# Computed density of states near the Fermi level and work function of selected films with (101) faces

For 7 films with (101) faces, the density of states near the Fermi level and work function were calculated with AM05 using SIESTA 5.4.2, and the results are collected in the table below. Each crystal structure was first relaxed with PBE, and the calculations were then performed on the relaxed structures.

| crystal | crystal structure | film | DOS within 0.2 eV of the Fermi level (states/eV per atom) | work function (eV) |
|---|---|---|---|---|
| NbNiSi(101) | P4_2/mmc | 13.2 Å | 0.88 | 3.12 |
| WSi2(101) | I4/mmm | 14.9 Å | 0.37 | 4.92 |
| BaMn2As2(101) | I4/mmm | 11.2 Å | 0.65 | 3.48 |
| NiRu(101) | P4/mmm | 8.5 Å | 1.57 | 4.99 |
| CuO(101) | – | 8 Å, O at the surface | 0.70 | 5.36 |
| Cu3SO2(101) | – | 8 Å, S at the surface | 0.49 | 5.32 |
| Cu3SeO2(101) | – | 8 Å, Se at the surface | 0.50 | 4.97 |

For this set of crystals, the work function neither rises nor falls consistently with the density of states near the Fermi level. NiRu(101) has the highest density of states near the Fermi level in the table, at 1.57 states/eV per atom, whereas the lowest density of states near the Fermi level belongs to WSi2(101), at 0.37 states/eV per atom.